Here we collect the net spin moment per atom and volume per atom of 13 crystals of three elements. The values come from calculations with PBEsol, run in VASP.

| crystal | net moment per atom (μB) | volume per atom (Å³) |
|---|---|---|
| ZnNi3O4 (Pm-3m) | 0.396 | 9.0 |
| NaMnH4 (Cmmm) | 0.476 | 9.9 |
| UWB4 (Cmmm) | 0.085 | 10.2 |
| Mn3NiO (P4/mmm) | 1.456 | 10.7 |
| Fe2CoNi (Heusler) | 1.947 | 11.0 |
| HfVO4 (Cm) | 0.167 | 12.9 |
| CrFePt2 (P4/mmm) | 0.000 | 13.5 |
| Fe2Pd9Pt (P4/mmm) | 0.773 | 14.2 |
| GdNi2Si2 (I4/mmm) | 1.425 | 14.7 |
| NaVS2 (R3m) | 0.500 | 17.7 |
| EuPtGe3 (I4mm) | 1.344 | 19.6 |
| KVS2 (R3m) | 0.500 | 19.9 |
| Na2ReCl6 (Fm-3m) | 0.333 | 24.3 |

The smallest volume per atom belongs to ZnNi3O4 (9.0 Å³). The largest belongs to Na2ReCl6 (24.3 Å³). We find no clear link between the volume per atom and the net spin moment per atom here.

Crystals that contain oxygen number 3. On average their volume per atom is 10.9 Å³, against 15.5 Å³ for the others. The volume per atom of EuPtGe3 (19.6 Å³) is close to that of KVS2 (19.9 Å³). The net spin moment per atom is not. It is 1.344 μB for EuPtGe3 and 0.500 μB for KVS2.